A table of effective electron mass, formation energy and band gap for crystals of four elements

We begin with a table of 12 crystals of four elements and their effective electron mass, formation energy and band gap. The values come from calculations with r2SCAN, carried out in the unnamed code.

```
crystal      structure  electron mass (mₑ)  formation energy (eV/atom)  band gap (eV)
Cs2RbSn3I9       P-3m1                0.09                      -1.175            0.4
Tl2BiSbTe4        C2/m                0.12                      -0.303            0.5
Al7Sb2As2P3        R3m                0.34                      -0.516            0.5
Cd3TeSeS          Imm2                0.10                      -0.694            1.0
ZnCd3Se2S2        Cmm2                0.13                      -0.809            1.4
Sr2TiPbO6         I4/m                0.39                      -2.658            2.2
Sc2Ga2InN5        C2/m                0.59                      -0.876            2.4
La2ScAl3O9       P-3m1                0.91                      -3.447            2.5
Zn4SiGe3O12         R3                0.28                      -1.828            2.9
YAl2BiO6           R32                0.38                      -2.920            3.2
LaScGa2O6        I-42m                1.54                      -2.812            3.6
BaSrHf2O6         Imm2                0.60                      -3.641            4.5
```

Crystals with a higher formation energy tend to have a smaller band gap. An exception is Cd3TeSeS. Its formation energy (-0.694 eV/atom) is higher than that of Cs2RbSn3I9 (-1.175 eV/atom), while its band gap (1.0 eV) is larger than that of Cs2RbSn3I9 (0.4 eV). A further exception is LaScGa2O6 compared with La2ScAl3O9: its formation energy is higher (-2.812 eV/atom against -3.447 eV/atom), yet its band gap is larger (3.6 eV against 2.5 eV). Among the crystals in the table, BaSrHf2O6 has the largest band gap (4.5 eV), and Cs2RbSn3I9 has the smallest band gap (0.4 eV).